For 9 crystals of space group P6_3mc, the band gap and volume per atom were calculated with r2SCAN+D3(BJ) using GPAW 26.7.0, and the results are collected below.

```
crystal,band gap (eV),volume per atom (Å³)
SnTe2,0.0,31.63
SnSe2,0.8,26.26
ZnHgSe2,0.3,25.51
SnS2,1.6,22.98
ZrS2,1.3,22.86
MoPI,0.0,20.96
TaSbC2,0.0,18.30
NbSbC2,0.0,18.15
SnO2,2.4,12.79
```

Knowing the band gap of a crystal in this table tells you little about its volume per atom. In the series SnO2 12.79 Å³, SnS2 22.98 Å³, SnSe2 26.26 Å³, SnTe2 31.63 Å³, only one element changes, moving down its group, and the volume per atom goes up at every step. The volume per atom ranges from 12.79 Å³ for SnO2 up to 31.63 Å³ for SnTe2.